The table below gives effective hole mass, effective electron mass and minimum direct gap for 11 crystals of four elements, calculated with r2SCAN+D3(BJ) using GPAW 26.7.0. All crystal structures were first relaxed with PBE+D3(BJ), and the calculations were then done on those structures. Keep in mind that the mean atomic mass is fixed by the formula alone and is not a calculated result.

| crystal | structure | mean atomic mass (u) | hole mass (mₑ) | electron mass (mₑ) | minimum direct gap (eV) |
|---|---|---|---|---|---|
| K2CaH2Cl2 | P4/mmm | 27.31 | 1.75 | 0.8 | 4.022 |
| SbAsI3Cl3 | P3 | 85.47 | 1.48 | 1.2 | 2.788 |
| LiAsNF | R3m | 28.72 | 1.46 | 0.6 | 2.782 |
| LiBiNF | R3m | 62.23 | 1.38 | 0.7 | 2.040 |
| Na2CaH2Cl2 | P4/mmm | 22.71 | 1.18 | 0.6 | 3.185 |
| GaSbI3Cl3 | P3 | 84.82 | 1.11 | 0.8 | 2.135 |
| InPTe2S2 | C2 | 77.52 | 0.64 | 0.4 | 0.607 |
| Ga4In4Se5S3 | P3m1 | 76.83 | 0.33 | 0.2 | 0.982 |
| Si3Ge3As2P4 | Cm | 47.99 | 0.32 | 0.3 | 0.729 |
| AlGa4In3Te8 | P3m1 | 104.45 | 0.20 | 0.3 | 0.808 |
| BiSbTeSe2 | R3m | 123.26 | 0.12 | 0.1 | 0.555 |

Across the table, a larger effective electron mass tends to go with a larger effective hole mass. GaSbI3Cl3 and LiAsNF go against this tendency. GaSbI3Cl3 has the larger effective electron mass of the two (0.8 mₑ against 0.6 mₑ), yet its effective hole mass (1.11 mₑ) is smaller than that of LiAsNF (1.46 mₑ). K2CaH2Cl2 has the largest effective hole mass in the table, at 1.75 mₑ. The smallest effective hole mass belongs to BiSbTeSe2, at 0.12 mₑ. On average, the effective hole mass is 0.32 mₑ for the 3 crystals that contain tellurium, and 1.13 mₑ for the rest.